Selected crystals of space group P4mm and their calculated Fermi velocities

For 13 crystals of space group P4mm, the Fermi velocities given here were obtained from calculations with LDA, performed in VASP. Of the quantities listed, the mean atomic mass alone is taken from the formula and not from the calculations.

| crystal | mean atomic mass (u) | mean Fermi velocity (×10⁵ m/s) |
|---|---|---|
| Al2CuAg | 56.34 | 8.7 |
| NiPtSi2 | 77.49 | 5.8 |
| CoNiSiSn | 66.11 | 3.5 |
| CoNiSi2 | 43.45 | 3.4 |
| CoNiCu2 | 61.18 | 3.3 |
| TaAlCoRu | 91.98 | 3.0 |
| SrMgScCd | 67.32 | 2.9 |
| Ti2InAg | 79.61 | 2.6 |
| TaCoNiSi | 81.67 | 2.5 |
| TiFeIrRe | 120.54 | 2.3 |
| TiFeRhRe | 98.21 | 2.3 |
| TiFeNiRe | 87.15 | 2.0 |
| TiFeCoRe | 87.21 | 1.8 |

The highest Fermi velocity in the table belongs to Al2CuAg, with 8.7 ×10⁵ m/s. The lowest Fermi velocity is that of TiFeCoRe, with 1.8 ×10⁵ m/s. The Fermi velocity and the mean atomic mass vary largely in opposite directions: a higher Fermi velocity usually coincides with a lower mean atomic mass. A counterexample is provided by NiPtSi2 and CoNiCu2. With a Fermi velocity of 5.8 ×10⁵ m/s, NiPtSi2 exceeds the 3.3 ×10⁵ m/s of CoNiCu2 in this respect, yet its mean atomic mass is higher: 77.49 u, as opposed to 61.18 u for CoNiCu2. On average, the Fermi velocity is 2.2 ×10⁵ m/s for the 5 crystals that contain titanium and 4.1 ×10⁵ m/s for the others.